### Computed volume per atom and density for crystals of space group P4mm that contain silicon

Using UPET with PET-OMat-S, the volume per atom and density were computed for 20 crystals of space group P4mm that contain silicon. The table below summarises the results. The column of mean atomic mass followed from the formula alone and was not part of the calculated results.

| crystal | volume per atom (Å³) | mean atomic mass (u) | density (g/cm³) |
|---|---|---|---|
| CaIn2Si2 | 28.468 | 65.18 | 3.8 |
| Ba2Pd4Si3P | 20.205 | 81.56 | 6.7 |
| LaYCo2Si2 | 19.095 | 66.98 | 5.8 |
| Cu2SiAsP | 16.358 | 52.21 | 5.3 |
| TaMoSi3Ge | 14.584 | 72.30 | 8.2 |
| CoNiRu2Si8 | 14.137 | 45.37 | 5.3 |
| CoNiSiSn | 14.078 | 66.11 | 7.8 |
| CoPtSiGe | 13.897 | 88.68 | 10.6 |
| W2Mo2Si7Ge | 13.835 | 69.07 | 8.3 |
| Ni2Pt2Si3Ge | 13.801 | 83.05 | 10.0 |
| CoNi2IrSi8 | 13.718 | 49.43 | 6.0 |
| MnCdCoSi | 13.497 | 63.59 | 7.8 |
| Ni2Ir2SiGe | 13.073 | 100.42 | 12.8 |
| NiPtRu3Si5 | 12.801 | 69.74 | 9.0 |
| TaCoNiSi | 12.754 | 81.67 | 10.6 |
| Ni3PtSi4 | 12.478 | 60.44 | 8.0 |
| CoNiSiGe | 12.266 | 54.59 | 7.4 |
| Co3NiPtSi5 | 11.638 | 57.10 | 8.1 |
| Hf2MoSiN4 | 10.948 | 67.13 | 10.2 |
| Li4ZrTiSi2O10 | 10.839 | 21.28 | 3.3 |

- Crystals with a higher density tended to have a higher mean atomic mass as well.
- One exception was Co3NiPtSi5, whose density of 8.1 g/cm³ was higher than the 6.7 g/cm³ of Ba2Pd4Si3P, while its mean atomic mass, 57.10 u, was lower than that of Ba2Pd4Si3P, 81.56 u.
- The lower density of Ba2Pd4Si3P compared with Co3NiPtSi5 came from packing, not mass. Its atoms took up more room (20.205 Å³ against 11.638 Å³), while their mean mass was in fact the higher.
- No crystal in the table exceeded Ni2Ir2SiGe in density (12.8 g/cm³), and none fell below Li4ZrTiSi2O10 (3.3 g/cm³).